### Crystals that contain niobium: mean nearest-neighbour distance and bulk modulus

UPET calculations at the PET-MAD-S 1.6 level gave the mean nearest-neighbour distance and bulk modulus of the 13 crystals that contain niobium listed here.

```
crystal    structure  mean nearest-neighbour distance (Å)  bulk modulus (GPa)
TaNb2CN2        Imm2                                2.172                 283
Nb2VSn          Ama2                                2.662                 141
TaNb6C7        P-6m2                                2.269                 227
Ta2Nb4N3        C2/m                                2.154                 224
HfTiNb2N4       P2/m                                2.173                 247
NbCu3S4        P-43m                                2.327                  40
Nb2CuAg         P4mm                                2.744                 140
YNbSeN2        P-6m2                                2.226                 148
TiNbSi3Ge         C2                                2.563                 142
TaNbAsN           Cm                                2.348                 216
HfTa2NbC4         Cm                                2.235                 251
Nb7V          I4/mmm                                2.830                 118
NbRuMoC        P-6m2                                2.289                 260
```

The largest mean nearest-neighbour distance belongs to Nb7V, the smallest to Ta2Nb4N3. Where the mean nearest-neighbour distance is larger, the bulk modulus is mostly lower.

NbRuMoC runs against this: its mean nearest-neighbour distance is larger than that of Ta2Nb4N3 (2.289 Å against 2.154 Å), but its bulk modulus is higher (260 GPa against 224 GPa). The bulk modulus of YNbSeN2 is 148 GPa, that of HfTa2NbC4 251 GPa, although their mean nearest-neighbour distance is nearly the same (2.226 Å against 2.235 Å).